### Overview of the elastic constant C33, estimated Vickers hardness and lattice parameter c of crystals of space group I-4m2 that contain nitrogen

I computed the elastic constant C33, estimated Vickers hardness and lattice parameter c of 6 crystals of space group I-4m2 that contain nitrogen at the PBE level with VASP, and the table below summarizes the values.

```
crystal  C33 (GPa)  estimated Vickers hardness (GPa)  c (Å)
B3PN2          558                                38  11.92
AlB2PN2        389                                25  12.71
AlGa2N3        259                                16  13.47
AlIn2N3        193                                10  14.57
Al3P2N         131                                 9  15.08
Al3As2N        110                                 7  15.39
```

Of the crystals in the table, B3PN2 has the highest estimated Vickers hardness (38 GPa) and Al3As2N the lowest (7 GPa). Sorting the crystals by elastic constant C33 gives exactly the same order as sorting them by estimated Vickers hardness, without exception. Separating the 3 crystals that contain phosphorus from the rest gives mean estimated Vickers hardnesses of 24 GPa and 11 GPa, respectively.